Calculated volume per atom, electron mean free path at 300 K and product of resistivity and mean free path for crystals that contain silicon

For 9 crystals that contain silicon, the volume per atom, electron mean free path at 300 K and product of resistivity and mean free path were computed at the PBEsol level with the unnamed code. The values are given in the table.

```json
[
  {"crystal": "TiTaSi4 (Amm2)", "volume per atom (Å³)": 14.247, "electron mean free path at 300 K (nm)": 5, "resistivity × mean free path (×10⁻¹⁶ Ω m²)": 13.7},
  {"crystal": "HfNiSi4 (R-3m)", "volume per atom (Å³)": 15.219, "electron mean free path at 300 K (nm)": 7, "resistivity × mean free path (×10⁻¹⁶ Ω m²)": 19.9},
  {"crystal": "YPd2Si2 (I4/mmm)", "volume per atom (Å³)": 16.623, "electron mean free path at 300 K (nm)": 8, "resistivity × mean free path (×10⁻¹⁶ Ω m²)": 11.0},
  {"crystal": "YSi (Cmcm)", "volume per atom (Å³)": 21.064, "electron mean free path at 300 K (nm)": 8, "resistivity × mean free path (×10⁻¹⁶ Ω m²)": 17.1},
  {"crystal": "NbMoSi4 (C2/m)", "volume per atom (Å³)": 13.860, "electron mean free path at 300 K (nm)": 11, "resistivity × mean free path (×10⁻¹⁶ Ω m²)": 17.9},
  {"crystal": "TiSi2 (Fddd)", "volume per atom (Å³)": 13.792, "electron mean free path at 300 K (nm)": 12, "resistivity × mean free path (×10⁻¹⁶ Ω m²)": 12.1},
  {"crystal": "TaSiGe (P4/nmm)", "volume per atom (Å³)": 15.140, "electron mean free path at 300 K (nm)": 13, "resistivity × mean free path (×10⁻¹⁶ Ω m²)": 13.6},
  {"crystal": "TaWSi4 (Cmmm)", "volume per atom (Å³)": 13.851, "electron mean free path at 300 K (nm)": 16, "resistivity × mean free path (×10⁻¹⁶ Ω m²)": 17.7},
  {"crystal": "Ni2Pd2SiGe (P4mm)", "volume per atom (Å³)": 12.849, "electron mean free path at 300 K (nm)": 27, "resistivity × mean free path (×10⁻¹⁶ Ω m²)": 26.4}
]
```

The data showed a general tendency for the volume per atom to be smaller where the electron mean free path at 300 K was longer. Against this tendency, the electron mean free path at 300 K of YPd2Si2 (8 nm) exceeded that of TiTaSi4 (5 nm), while the volume per atom of YPd2Si2, at 16.623 Å³, was larger than that of TiTaSi4, at 14.247 Å³. A second deviation was observed for TaSiGe, whose electron mean free path at 300 K of 13 nm exceeded the 11 nm of NbMoSi4, and whose volume per atom of 15.140 Å³ was nonetheless larger than that of NbMoSi4 (13.860 Å³).